## Calculated mean nearest-neighbour distance and surface energy for films with (010) faces

For 10 films with (010) faces, the mean nearest-neighbour distance and surface energy given here come from PET-OMat-S calculations run in UPET.

```
crystal          crystal structure    film  mean nearest-neighbour distance (Å)  surface energy (J/m²)
La5As4P(010)                  Immm   9.1 Å                               3.0177                  0.564
LaCeAl2Si2(010)               Imm2   4.3 Å                               2.6705                  0.940
VWO4(010)                     Cmmm   6.9 Å                               1.9572                  0.788
ZrTe(010)                     Pnma   7.6 Å                               2.8207                  0.847
CoAs2(010)                  P2_1/c   8.7 Å                               2.3034                  1.056
Ba2AlSb(010)                  Amm2   5.2 Å                               3.1001                  0.427
TiCoNi2Si2(010)             Pmc2_1   6.8 Å                               2.3286                  2.093
GaAlAs2(010)                    Cm   8.0 Å                               2.4640                  0.633
Ba2InBi(010)                  Amm2   5.3 Å                               3.2936                  0.408
WP2(010)                    Cmc2_1  11.2 Å                               2.2771                  1.240
```

As a rule, though not strictly, the mean nearest-neighbour distance falls as the surface energy rises in this table. TiCoNi2Si2(010) and VWO4(010) go against this tendency: TiCoNi2Si2(010) has the higher surface energy (2.093 J/m² against 0.788 J/m²), yet its mean nearest-neighbour distance is larger (2.3286 Å against 1.9572 Å). The surface energy of TiCoNi2Si2(010), 2.093 J/m², is the highest surface energy listed, while that of Ba2InBi(010), 0.408 J/m², is the lowest surface energy.